**Band gaps in crystals that contain cadmium**

None of the numbers in this table were measured. They are the band gaps of 9 crystals that contain cadmium, computed with PBEsol in GPAW. The atomic positions and cell shapes come from an earlier relaxation with LDA, a different method from the one used for the values themselves. Unlike the other columns, the mean atomic mass requires no calculation of the crystal. The formula alone fixes it.

\begin{tabular}{lrrr}
\hline
crystal & structure & mean atomic mass (u) & band gap (eV) \\
\hline
Ca2MgCdSi4O12 & C2 & 26.1 & 4.269 \\
CdCu2O4 & I4\_1/amd & 43.4 & 0.386 \\
CdCu2O4 & R3m & 43.4 & 0.000 \\
Zn3CdSe3S & R3m & 72.2 & 1.231 \\
CdSiAs2 & P3m1 & 72.6 & 0.000 \\
Cd2SeS & P3m1 & 84.0 & 0.635 \\
ZnCd2Te2Se & Imm2 & 104.1 & 0.642 \\
CdTe & zinc blende & 120.0 & 0.738 \\
CdHg3Te4 & Pm-3m & 153.1 & 0.000 \\
\hline
\end{tabular}

There is no evident pattern connecting the band gap with the mean atomic mass among these crystals.